## Density and mean nearest-neighbour distance of crystals that contain calcium, calculated values

The table below gives the density and mean nearest-neighbour distance of 8 crystals that contain calcium, as calculated with MACE-MPA-0 in MACE 0.3.16. The mean atomic mass is not a result of the calculations. It follows directly from the chemical formula.

```
crystal    structure  mean atomic mass (u)  density (g/cm³)  mean nearest-neighbour distance (Å)
CaTiO3           R3c                 27.19            3.850                                 1.98
CaCu2P2       I4/mmm                 45.82            4.796                                 2.51
CaS2          I4/mmm                 34.73            2.291                                 2.39
BaCaGa4P4      P-3m1                 58.02            4.269                                 2.57
Ca2TiPbO6     P4/mmm                 43.12            5.306                                 2.15
Ca2LaNbO6       Pmm2                 40.80            3.849                                 2.06
CaCd2Sb2       P-3m1                101.68            5.690                                 2.98
CaCuTeO         Cmcm                 61.81            5.405                                 2.28
```

The highest density in the table belongs to CaCd2Sb2 (5.690 g/cm³). The lowest is that of CaS2 (2.291 g/cm³). Crystals with a higher mean atomic mass tend, on the whole, to have a higher density as well.

An exception is found in BaCaGa4P4 and Ca2TiPbO6. The mean atomic mass of BaCaGa4P4 is higher (58.02 u against 43.12 u), but its density, at 4.269 g/cm³, is lower than that of Ca2TiPbO6, at 5.306 g/cm³. The volume per atom of BaCaGa4P4 is 22.566 Å³, while that of Ca2TiPbO6 is 13.494 Å³. This difference accounts for the lower density of BaCaGa4P4, even though its atoms are heavier. Whether each of these crystals can actually be prepared is not established by such calculations. Some are known only as theoretical structures.